Calculations with r2SCAN, performed in VASP, provide the net spin moment per atom and band gap on the k-point mesh of the 11 crystals of space group Cm that contain oxygen shown below. Structural relaxation preceded the calculations and was carried out with PBE+U. A gap below 0.1 eV counts as zero. No calculation is involved in the mean atomic mass, which is obtained from the formula of each crystal.

```
crystal       mean atomic mass (u)  net moment per atom (μB)  gap on the k-point mesh (eV)
Na6Li2Ni5O10                  26.3                     0.087                           0.2
NaTi3FeO8                     27.0                     0.000                           2.1
Ga6Ni2B4O17                   29.3                     0.138                           2.0
MgZn3Cr8O16                   31.9                     0.000                           2.3
LiGa3Ni2O8                    33.0                     0.143                           0.4
ZrMn9O15                      33.0                     1.480                           0.0
K2Fe2Ge2O7                    34.4                     0.616                           0.1
Co4B3BiO10                    35.4                     0.000                           1.5
Fe2Co3RuO8                    37.0                     0.071                           0.3
NaMnSn3O8                     43.2                     0.308                           0.0
Ba5Co2BiO10                   65.2                     0.389                           0.2
```

Crystals with a larger band gap on the k-point mesh generally have a smaller net spin moment per atom. The tendency does not hold for Ga6Ni2B4O17 and Fe2Co3RuO8: Ga6Ni2B4O17 has the larger band gap on the k-point mesh of the two, 2.0 eV against 0.3 eV, but its net spin moment per atom, 0.138 μB, is larger than that of Fe2Co3RuO8, 0.071 μB.